For 14 crystals of three elements, Debye temperature, Poisson's ratio, longitudinal speed of sound and volume per atom were calculated with PBEsol, using Quantum ESPRESSO 7.5. The results are collected below.

```
crystal,elastic Debye temperature (K),Poisson's ratio,longitudinal speed of sound (km/s),volume per atom (Å³)
K2ICl (P4/mmm),166.12,0.281,3.03,37.21
Zn2TeSe (P-4m2),244.95,0.303,4.06,25.10
Zn3Te2S (P3m1),249.29,0.303,4.12,24.94
TaGaPt (half-Heusler),298.81,0.327,4.63,17.94
Si2As2O (Cmc2_1),343.28,0.146,4.41,19.71
NbRuAs (half-Heusler),371.58,0.341,5.84,17.14
Al2TeC (P-4m2),388.71,0.306,5.85,18.62
KNa3H4 (Pm-3m),437.29,0.189,5.43,16.09
ZnBe2Cu3 (P-3m1),441.02,0.324,5.67,10.49
ScGaN2 (P-4m2),477.05,0.356,7.05,12.78
Na2LiF3 (Immm),510.70,0.247,5.95,11.12
Y2InN3 (Immm),525.63,0.258,6.66,13.75
Zr3InN4 (Pm-3m),560.38,0.283,7.06,12.12
YScN2 (I4_1/amd),718.72,0.206,8.39,12.77
```

No crystal in the table exceeds the longitudinal speed of sound of YScN2, 8.39 km/s, and none falls below that of K2ICl, 3.03 km/s. In general, the longitudinal speed of sound increases with the Debye temperature, though not in every case. KNa3H4 and NbRuAs go against this. KNa3H4 has the higher Debye temperature (437.29 K against 371.58 K), yet its longitudinal speed of sound, 5.43 km/s, is lower than that of NbRuAs, 5.84 km/s. Splitting the table by whether the crystals contain nitrogen gives a mean longitudinal speed of sound of 7.29 km/s for those 4 and 4.90 km/s for the others.